Using MACE with MACE-MPA-0, formation energy and elastic constant C12 were computed for 13 crystals of space group P4/mmm, and these values make up the table below. Mean atomic masses need no calculation of this kind, since they follow from the formula.

| crystal | formation energy (eV/atom) | mean atomic mass (u) | C12 (GPa) |
|---|---|---|---|
| NbAlC2 | 0.02 | 36 | 161 |
| Ti2SiGe | -0.47 | 49 | 88 |
| BaSrTaSnO6 | -2.69 | 62 | 51 |
| Ba4ScTa2SbO12 | -2.94 | 63 | 84 |
| Al2PtRh | -1.01 | 88 | 191 |
| Zr4Cu3Ir | -0.31 | 93 | 107 |
| V3Cd8Pd | 0.19 | 97 | 61 |
| ScTaCd2O6 | -2.26 | 55 | 91 |
| Ti4Ni3Ir | -0.49 | 70 | 151 |
| La2AlGaO6 | -3.12 | 47 | 133 |
| Ba2NbGaO6 | -2.71 | 53 | 88 |
| Ti4Ag3Ir | -0.12 | 88 | 131 |
| Sr2ScTaO6 | -3.30 | 50 | 81 |

For this set, knowing formation energy tells us little about elastic constant C12. Splitting the table helps. For the 3 crystals that contain aluminium, the mean elastic constant C12 is 162 GPa, and for the remaining ones it is 93 GPa. The elastic constant C12 ranges from 51 GPa for BaSrTaSnO6 up to 191 GPa for Al2PtRh.